## Results: shear modulus, volume per atom, elastic constant C13 and elastic constant C33 for crystals that contain magnesium

This table holds the shear modulus, volume per atom, elastic constant C13 and elastic constant C33 of 11 crystals that contain magnesium, calculated with MACE-MPA-0 in MACE 0.3.16.

```json
[
  {"crystal": "Mg2TiSnO6", "structure": "R3", "shear modulus (GPa)": 75, "volume per atom (Å³)": 11.214, "C13 (GPa)": 83.04, "C33 (GPa)": 239},
  {"crystal": "MgAlGa3CdO8", "structure": "R3m", "shear modulus (GPa)": 66, "volume per atom (Å³)": 11.082, "C13 (GPa)": 92.46, "C33 (GPa)": 281},
  {"crystal": "MgScPtSi", "structure": "P6_3mc", "shear modulus (GPa)": 53, "volume per atom (Å³)": 17.463, "C13 (GPa)": 61.96, "C33 (GPa)": 193},
  {"crystal": "MgHfO3", "structure": "P4/mbm", "shear modulus (GPa)": 52, "volume per atom (Å³)": 12.368, "C13 (GPa)": 84.89, "C33 (GPa)": 471},
  {"crystal": "Mg2ZnPt3", "structure": "R-3m", "shear modulus (GPa)": 49, "volume per atom (Å³)": 16.869, "C13 (GPa)": 83.05, "C33 (GPa)": 232},
  {"crystal": "MgCdCoO3", "structure": "P3m1", "shear modulus (GPa)": 27, "volume per atom (Å³)": 13.731, "C13 (GPa)": 84.24, "C33 (GPa)": 161},
  {"crystal": "Mg4SiSnO8", "structure": "P3m1", "shear modulus (GPa)": 23, "volume per atom (Å³)": 11.751, "C13 (GPa)": 54.21, "C33 (GPa)": 272},
  {"crystal": "MgCu5O6", "structure": "P3m1", "shear modulus (GPa)": 19, "volume per atom (Å³)": 11.702, "C13 (GPa)": 102.74, "C33 (GPa)": 157},
  {"crystal": "MgZnCd2S4", "structure": "P3m1", "shear modulus (GPa)": 18, "volume per atom (Å³)": 23.936, "C13 (GPa)": 36.71, "C33 (GPa)": 98},
  {"crystal": "Mg2HgS3", "structure": "P6_3mc", "shear modulus (GPa)": 17, "volume per atom (Å³)": 24.539, "C13 (GPa)": 36.02, "C33 (GPa)": 91},
  {"crystal": "MgCd3S4", "structure": "P3m1", "shear modulus (GPa)": 15, "volume per atom (Å³)": 25.499, "C13 (GPa)": 34.96, "C33 (GPa)": 82}
]
```

Sorting by shear modulus roughly sorts by elastic constant C33 too, since higher shear moduli tend to come with higher elastic constants C33. One pair that does not fit is Mg2TiSnO6 (shear modulus 75 GPa, elastic constant C33 239 GPa) and MgHfO3 (shear modulus 52 GPa, elastic constant C33 471 GPa). The shear modulus of Mg2TiSnO6 is higher, and still its elastic constant C33 is lower. The shear modulus ranges from 15 GPa for MgCd3S4 to 75 GPa for Mg2TiSnO6.